Calculations with VASP at the optB88-vdW level supply the minimum direct gaps of the 9 crystals that contain tin assembled in the table. Structural relaxation preceded the calculations and was performed with PBE+D3(BJ). Unlike the other entries, the mean atomic mass is taken from the formula rather than from the calculations.

| crystal | minimum direct gap (eV) | mean atomic mass (u) |
|---|---|---|
| SnO (Pmn2_1) | 1.99 | 67.35 |
| ZnSnO2 (P4mm) | 1.87 | 54.02 |
| SnS2 (CdI2 type) | 1.58 | 60.94 |
| PtSn2S6 (P-3m1) | 1.47 | 69.43 |
| SnSeS (P3m1) | 1.13 | 76.58 |
| Sn2SeS3 (P3m1) | 1.11 | 68.76 |
| SnSeS (P2/m) | 0.91 | 76.58 |
| SnSeS (Pmn2_1) | 0.59 | 76.58 |
| PtSnSe2S2 (Pm) | 0.54 | 89.31 |

PtSnSe2S2 has the smallest minimum direct gap in the table, 0.54 eV, whereas that of SnO, 1.99 eV, is the largest. On the whole, the mean atomic mass and the minimum direct gap move in opposite directions: where the mean atomic mass is higher, the minimum direct gap is usually smaller. A counterexample is provided by SnO, whose mean atomic mass is higher than that of ZnSnO2 (67.35 u against 54.02 u) while its minimum direct gap is larger (1.99 eV against 1.87 eV). The 5 crystals that contain selenium have a mean minimum direct gap of 0.86 eV, compared with 1.73 eV for the remainder.